Calculated entropy at 298 K, elastic constant C44 and elastic constant C33 of crystals of four elements

The table lists the entropy at 298 K, elastic constant C44 and elastic constant C33 of 18 crystals of four elements, as calculated with PET-OMAD-S in UPET.

| crystal | structure | entropy at 298 K (J/(K·mol of atoms)) | C44 (GPa) | C33 (GPa) |
|---|---|---|---|---|
| MgSnB2O6 | R-3 | 13.3 | 68 | 199.76 |
| CaSnB2O6 | R-3 | 15.5 | 52 | 143.22 |
| MgCdC2O6 | R-3 | 16.5 | 41 | 117.62 |
| Hf2TiC2N | P-3m1 | 17.9 | 195 | 457.13 |
| Zr2TaC2N | P-3m1 | 18.4 | 191 | 421.01 |
| AlGa2AsP2 | I-4m2 | 27.3 | 56 | 111.33 |
| AlGa2InP4 | I-42m | 27.6 | 50 | 111.80 |
| HfPdRuSi2 | I-4m2 | 28.7 | 93 | 341.68 |
| Al2GaSb2As | I-4m2 | 33.6 | 39 | 80.33 |
| BaGaSnH | P3m1 | 34.0 | 31 | 44.00 |
| AlGa2InAs4 | I-42m | 34.5 | 42 | 89.85 |
| Ba2CuClO2 | R-3m | 34.9 | 12 | 58.61 |
| ZnCu2GeSe4 | I-42m | 37.1 | 38 | 87.95 |
| Ga2InSbAs2 | I-4m2 | 37.7 | 38 | 80.12 |
| AlInCdSe4 | I-4 | 38.4 | 24 | 46.81 |
| Zn2HgSe2S | I-4m2 | 38.8 | 33 | 83.34 |
| GePbTeSe | R3m | 49.0 | 28 | 56.14 |
| Rb2HgSnTe4 | I-42m | 52.0 | 6 | 38.20 |

The entropy at 298 K is highest for Rb2HgSnTe4 and lowest for MgSnB2O6, with values of 52.0 J/(K·mol of atoms) and 13.3 J/(K·mol of atoms) respectively. In general, the entropy at 298 K is lower where the elastic constant C44 is higher. One exception is given by HfPdRuSi2 and MgCdC2O6, with values of elastic constant C44 of 93 GPa and 41 GPa and values of entropy at 298 K of 28.7 J/(K·mol of atoms) and 16.5 J/(K·mol of atoms). Here the crystal with the higher elastic constant C44, HfPdRuSi2, has the higher entropy at 298 K. Among the listed crystals, 3 contain carbon. Their mean entropy at 298 K is 17.6 J/(K·mol of atoms), compared with 33.5 J/(K·mol of atoms) for the rest.